Calculated densities of crystals of two elements

Calculations with PBEsol in GPAW 26.7.0 gave the densities shown here. The table contains 9 crystals of two elements. Unlike the other columns, the mean atomic mass is fixed by the formula.

| crystal | mean atomic mass (u) | density (g/cm³) |
|---|---|---|
| TaAs (rock salt) | 127.9 | 12.0 |
| Cd7Pd (Pmm2) | 111.7 | 9.6 |
| Fe3Pd (Cmmm) | 68.5 | 9.1 |
| BiSe (rock salt) | 144.0 | 8.6 |
| Fe3Se4 (C2/m) | 69.1 | 7.4 |
| SbF3 (Fm-3m) | 44.7 | 6.8 |
| Sc3Sn (Cu3Au type) | 63.4 | 4.8 |
| SrO (P6_3/mmc) | 51.8 | 4.3 |
| NaN3 (C2/m) | 16.3 | 1.9 |

As a rule, a higher density comes with a higher mean atomic mass. The trend is clear but not strict. Against the trend, the mean atomic mass of Cd7Pd is lower than that of BiSe, at 111.7 u against 144.0 u. This holds although the density of Cd7Pd is higher, at 9.6 g/cm³ against 8.6 g/cm³. Heavier atoms would raise the density of BiSe. A larger volume per atom lowers it again. The volume per atom is 27.80 Å³ for BiSe and 19.30 Å³ for Cd7Pd. The volume wins, and BiSe is the less dense of the two. The largest value of the density is 12.0 g/cm³, for TaAs. The smallest is 1.9 g/cm³, for NaN3.